### Calculated minimum direct gap and ionisation energy for films that contain gallium

Here are 13 films that contain gallium with their minimum direct gap and ionisation energy. These values come from PBE calculations run in GPAW. The crystal structures were relaxed beforehand with PBEsol, not with the method used for these values.

| crystal | crystal structure | film | minimum direct gap (eV) | ionisation energy (eV) |
|---|---|---|---|---|
| GaPO4(100) | I-4 | 4.9 Å | 3.109 | 7.796 |
| ZnGaPS(11-20) | R3m | 7.6 Å | 2.316 | 5.726 |
| AlGaInN3(001) | P2_1 | 9.8 Å | 1.697 | 6.135 |
| Ga2SbP(11-20) | P3m1 | 4.1 Å | 1.609 | 5.163 |
| Al2Ga2P3Cl3(100) | – | 10 Å, P at the surface | 1.546 | 5.507 |
| Sc2Al4Ga3N9(010) | – | 14 Å, Sc at the surface | 1.500 | 3.368 |
| GaAlAs2(010) | Cm | 8.0 Å | 1.490 | 5.056 |
| AlGaSbP(11-20) | R3m | 8.2 Å | 1.177 | 5.016 |
| Al2GaSb3(11-20) | P3m1 | 8.7 Å | 1.112 | 4.585 |
| GaIn2AsP2(010) | Imm2 | 6.1 Å | 0.863 | 4.878 |
| Ga4InN5(10-10) | – | 14 Å, In at the surface | 0.600 | 4.762 |
| AlGaBi2(11-20) | P3m1 | 11.2 Å | 0.471 | 4.347 |
| Ga3SbAs2(10-10) | – | 10 Å, Sb at the surface | 0.437 | 3.977 |

The largest minimum direct gap in the table belongs to GaPO4(100) (3.109 eV). The smallest belongs to Ga3SbAs2(10-10) (0.437 eV). There is a general tendency for the minimum direct gap to be larger when the ionisation energy is higher, but it is a tendency, not a strict rule. For GaIn2AsP2(010) and Sc2Al4Ga3N9(010), the ionisation energy is 4.878 eV and 3.368 eV, and the minimum direct gap is 0.863 eV and 1.500 eV. Here the crystal with the higher ionisation energy has the smaller minimum direct gap, against the tendency. If you take the 6 entries that contain phosphorus, their minimum direct gap averages 1.770 eV. For the others the average is 1.044 eV.